## Formation energy, density and mean nearest-neighbour distance in crystals that contain aluminium

Using UPET and PET-OMat-S, I worked out the formation energy, density and mean nearest-neighbour distance of 14 crystals that contain aluminium. The results are gathered in the table. Unlike the other values, the mean atomic mass comes straight from the chemical formula.

```json
[
  {"crystal": "AlBN2 (Pmn2_1)", "formation energy (eV/atom)": -1.07, "mean atomic mass (u)": 16.5, "density (g/cm³)": 3.4, "mean nearest-neighbour distance (Å)": 1.64},
  {"crystal": "Ti4AlGaC2 (P-6m2)", "formation energy (eV/atom)": -0.76, "mean atomic mass (u)": 39.0, "density (g/cm³)": 4.7, "mean nearest-neighbour distance (Å)": 2.30},
  {"crystal": "Al5Ni2IrRu2 (P4mm)", "formation energy (eV/atom)": -0.72, "mean atomic mass (u)": 64.7, "density (g/cm³)": 8.3, "mean nearest-neighbour distance (Å)": 2.54},
  {"crystal": "Al2NiRu (P4/mmm)", "formation energy (eV/atom)": -0.69, "mean atomic mass (u)": 53.4, "density (g/cm³)": 6.9, "mean nearest-neighbour distance (Å)": 2.56},
  {"crystal": "HfAlNi (P-62m)", "formation energy (eV/atom)": -0.64, "mean atomic mass (u)": 88.1, "density (g/cm³)": 9.4, "mean nearest-neighbour distance (Å)": 2.56},
  {"crystal": "Al2In2AsP3 (Cm)", "formation energy (eV/atom)": -0.40, "mean atomic mass (u)": 56.4, "density (g/cm³)": 3.9, "mean nearest-neighbour distance (Å)": 2.45},
  {"crystal": "TiAl2Co (Pmn2_1)", "formation energy (eV/atom)": -0.40, "mean atomic mass (u)": 40.2, "density (g/cm³)": 4.7, "mean nearest-neighbour distance (Å)": 2.60},
  {"crystal": "Al4CoCu (R-3m)", "formation energy (eV/atom)": -0.26, "mean atomic mass (u)": 38.4, "density (g/cm³)": 4.1, "mean nearest-neighbour distance (Å)": 2.44},
  {"crystal": "TiAl (Pmm2)", "formation energy (eV/atom)": -0.25, "mean atomic mass (u)": 37.4, "density (g/cm³)": 3.8, "mean nearest-neighbour distance (Å)": 2.80},
  {"crystal": "Al2Ga3Sb3As2 (Cm)", "formation energy (eV/atom)": -0.23, "mean atomic mass (u)": 77.8, "density (g/cm³)": 4.7, "mean nearest-neighbour distance (Å)": 2.56},
  {"crystal": "AlSnTe2 (P4/mmm)", "formation energy (eV/atom)": -0.19, "mean atomic mass (u)": 100.2, "density (g/cm³)": 5.7, "mean nearest-neighbour distance (Å)": 3.08},
  {"crystal": "Al12Cu3Pt (Im-3m)", "formation energy (eV/atom)": -0.14, "mean atomic mass (u)": 44.3, "density (g/cm³)": 4.9, "mean nearest-neighbour distance (Å)": 2.75},
  {"crystal": "Al2In3Sb5 (Imm2)", "formation energy (eV/atom)": -0.12, "mean atomic mass (u)": 100.7, "density (g/cm³)": 4.9, "mean nearest-neighbour distance (Å)": 2.75},
  {"crystal": "Al2Cd (CdI2 type)", "formation energy (eV/atom)": 0.10, "mean atomic mass (u)": 55.5, "density (g/cm³)": 4.9, "mean nearest-neighbour distance (Å)": 2.89}
]
```

If I sort the table by mean nearest-neighbour distance, AlSnTe2 comes out on top at 3.08 Å and AlBN2 at the bottom at 1.64 Å. Crystals with a larger mean nearest-neighbour distance mostly turn out to have a higher formation energy as well. Al2NiRu and Al4CoCu break the pattern. With 2.56 Å, Al2NiRu has the larger mean nearest-neighbour distance (against 2.44 Å for Al4CoCu), while its formation energy of −0.69 eV/atom is lower than the −0.26 eV/atom of Al4CoCu. Al5Ni2IrRu2 and Al2Ga3Sb3As2 have almost the same mean nearest-neighbour distance, 2.54 Å and 2.56 Å, but clearly different formation energies: −0.72 eV/atom and −0.23 eV/atom.